Below are 10 elemental crystals with their maximum zone-centre phonon frequency without LO shift, density and density of states near the Fermi level, as calculated using GPAW with PBEsol.

\begin{tabular}{lrrrr}
\hline
crystal & structure & max. phonon at Γ, no LO shift (cm⁻¹) & density (g/cm³) & DOS within 0.2 eV of the Fermi level (states/eV per atom) \\
\hline
Mg & P6\_3/mmc & 256 & 1.8 & 0.431 \\
Ba & P6\_3/mmc & 77 & 3.9 & 1.680 \\
Ge & diamond & 289 & 5.2 & 0.018 \\
Sn & diamond & 185 & 5.7 & 0.064 \\
Ga & Cmce & 239 & 6.0 & 0.206 \\
Sb & I4\_1/amd & 108 & 7.2 & 0.529 \\
Sn & I4\_1/amd & 134 & 7.4 & 0.467 \\
Ni & hcp & 307 & 9.3 & 1.965 \\
Bi & R-3m & 98 & 10.1 & 0.107 \\
Rh & hcp & 252 & 12.5 & 1.621 \\
\hline
\end{tabular}

Sorting by density of states near the Fermi level does not bring the maximum zone-centre phonon frequencies without LO shift into any recognisable pattern.